Table of ionisation energy, surface energy, electron affinity and minimum direct gap, films that contain cadmium

This table covers 11 films that contain cadmium. The columns give ionisation energy, surface energy, electron affinity and minimum direct gap, calculated with PBEsol in VASP.

| crystal | crystal structure | film | ionisation energy (eV) | surface energy (J/m²) | electron affinity (eV) | minimum direct gap (eV) |
|---|---|---|---|---|---|---|
| K2ZnCdBi2(11-20) | P-6m2 | 4.8 Å | 3.63 | 0.379 | 2.6 | 1.033 |
| BaCdAsF(100) | P4/nmm | 6.6 Å | 3.56 | 0.699 | 2.9 | 0.756 |
| ZnCdTe2(11-20) | R3m | 8.9 Å | 5.27 | 0.265 | 3.7 | 1.598 |
| MgCd2S3(11-20) | P3m1 | 4.1 Å | 6.22 | 0.419 | 3.7 | 2.525 |
| CaCdS2O8(010) | Amm2 | 6.9 Å | 7.62 | 0.225 | 3.8 | 3.922 |
| ZnCdSeS(11-20) | P3m1 | 6.1 Å | 5.98 | 0.392 | 3.9 | 2.113 |
| Cd4HgTe4Se(100) | Imm2 | 6.8 Å | 5.25 | 0.273 | 3.9 | 1.306 |
| Mg2ZnCdS4(11-20) | R-3m | 7.4 Å | 5.28 | 0.712 | 4.2 | 1.100 |
| CdGeP2(110) | I-42d | 6.1 Å | 5.45 | 0.729 | 4.9 | 0.566 |
| CdS(001) | rock salt | 10.8 Å | 5.21 | 0.374 | 4.9 | 1.508 |
| CdO(10-10) | wurtzite | 9.4 Å | 5.70 | 0.809 | 5.3 | 0.365 |

Sorted by surface energy, the crystals show a mostly falling minimum direct gap. A crystal with a higher surface energy usually has a smaller minimum direct gap. MgCd2S3(11-20) does not follow this. Its surface energy is higher than that of Cd4HgTe4Se(100), 0.419 J/m² against 0.273 J/m². Yet its minimum direct gap is larger: 2.525 eV against 1.306 eV. ZnCdSeS(11-20) and CdS(001) likewise do not follow the tendency. For ZnCdSeS(11-20), the surface energy is 0.392 J/m². For CdS(001), it is 0.374 J/m². The minimum direct gap is 2.113 eV for ZnCdSeS(11-20) and 1.508 eV for CdS(001). So ZnCdSeS(11-20) has the higher surface energy, but its minimum direct gap is larger. 5 crystals contain sulfur. Their mean minimum direct gap is 2.234 eV. For the others it is 0.937 eV. CaCdS2O8(010) has the largest minimum direct gap in the table, 3.922 eV. The smallest minimum direct gap belongs to CdO(10-10), with 0.365 eV.